## Results for point defects in crystals that contain sulfur: gap between filled and empty levels and defect formation energy

This entry records gap between filled and empty levels and defect formation energy of 13 point defects in crystals that contain sulfur. The values were calculated with LDA, using GPAW.

\begin{tabular}{lrrrr}
\hline
crystal & crystal structure & defect & gap between filled and empty levels (eV) & defect formation energy (eV) \\
\hline
Cd2Sn2Se3S & R3m & Cd interstitial, cell of 33 atoms & 0.000 & 2.168 \\
Lu2CdS4 & spinel & Cd-on-S antisite, cell of 28 atoms & 0.000 & 4.540 \\
ZrSiS & P4/nmm & B interstitial, cell of 25 atoms & 0.000 & 3.306 \\
SbAsTe2S & – & Sb-on-Te antisite (3-fold site), sheet, cell of 35 atoms & 0.000 & 0.616 \\
Ge2SeS & R3m & S vacancy, cell of 27 atoms & 0.000 & 2.622 \\
Cd3TeS2 & P3m1 & O interstitial, −3\% biaxial strain in the (0001) plane, cell of 25 atoms & 0.000 & 0.832 \\
Zn4SeS3 & P3m1 & Zn vacancy (site 1 of 4), cell of 31 atoms & 0.000 & 3.807 \\
Hg2SeS & P-4m2 & Hg-on-Se antisite, cell of 32 atoms & 0.031 & 1.691 \\
ZrSnS4 & Imma & S-on-Sn antisite, cell of 24 atoms & 0.304 & 2.034 \\
Pt3Se5S & – & Pt vacancy (next to 2 S and 4 Se), sheet, cell of 26 atoms & 0.323 & 3.046 \\
TiSnS4 & I-4 & Sn vacancy, cell of 29 atoms & 0.663 & 2.120 \\
HfSeS & – & Hf vacancy (next to 1 S and 5 Se), sheet, cell of 26 atoms & 1.019 & 6.002 \\
SiGeSe2S2 & C2 & Ge-on-Si antisite, cell of 30 atoms & 1.421 & 0.807 \\
\hline
\end{tabular}

Across these crystals, the defect formation energy showed no clear dependence on the gap between filled and empty levels. In defect formation energy, the table spanned 0.616 eV (the Sb-on-Te antisite in SbAsTe2S) to 6.002 eV (the Hf vacancy in HfSeS). Only neutral defects were considered. Their energies assume exchange of atoms with the pure elements.